For 9 crystals of space group Cm we calculated the volume per atom, lattice parameter c and band gap with OFR2 in VASP, and the table collects those values. Unlike the other values, the mean atomic mass doesn't come from a calculation. The formula fixes it.

```
crystal         volume per atom (Å³)  mean atomic mass (u)  c (Å)  band gap (eV)
YScC3N6                        11.68                 23.09   5.14          2.075
MgCdS2                         23.51                 50.21   7.00          2.230
Al2GaCd3As3Se3                 25.05                 76.88   7.28          1.055
Cd4SeS3                        25.72                 78.10   7.23          1.073
Cd4TeSeS2                      27.91                 90.04   7.41          0.622
MgCdTeS                        27.92                 74.09   7.42          1.478
Cd4Te2SeS                      30.16                101.98   7.60          0.673
Cd4Te3Se                       32.64                113.93   7.81          0.714
MgCdTe2                        33.51                 97.98   7.88          1.802
```

- Among these crystals, MgCdTe2 has the largest lattice parameter c, 7.88 Å, while YScC3N6 has the smallest, 5.14 Å.
- A crystal with a larger volume per atom here usually also has a larger lattice parameter c, though it isn't a strict rule.
- Against the trend, Cd4SeS3 has a larger volume per atom than Al2GaCd3As3Se3, 25.72 Å³ against 25.05 Å³, and a lattice parameter c that is smaller, 7.23 Å against 7.28 Å.
- Averaged over the 5 crystals that contain tellurium, the lattice parameter c is 7.62 Å, while the others come to 6.66 Å.